Results for crystals of space group Amm2 that contain silicon, density, band gap and mean nearest-neighbour distance

With vdW-DF-cx in SIESTA 5.4.2, the density, band gap and mean nearest-neighbour distance were calculated for 6 crystals of space group Amm2 that contain silicon. The results are listed in the table. The column of mean atomic mass comes from the formula, not from the calculations.

| crystal | density (g/cm³) | band gap (eV) | mean atomic mass (u) | mean nearest-neighbour distance (Å) |
|---|---|---|---|---|
| ZnSiO3 | 3.64 | 3.145 | 28.29 | 1.7194 |
| Li4SiPCN3 | 1.38 | 1.153 | 14.09 | 1.7540 |
| Li4Si2PN3 | 1.52 | 0.505 | 15.69 | 1.8528 |
| NbWSi4 | 7.50 | 0.000 | 64.85 | 2.6253 |
| TiWSi4 | 6.75 | 0.000 | 57.34 | 2.5718 |
| HfWSi4 | 8.70 | 0.000 | 79.11 | 2.6015 |

The density ranges from 1.38 g/cm³ for Li4SiPCN3 to 8.70 g/cm³ for HfWSi4. When the crystals are sorted by mean atomic mass, they stand in the same order as when sorted by density. There is no exception. Averaged over the 3 crystals that contain tungsten, the density is 7.65 g/cm³. Averaged over the others, it is 2.18 g/cm³.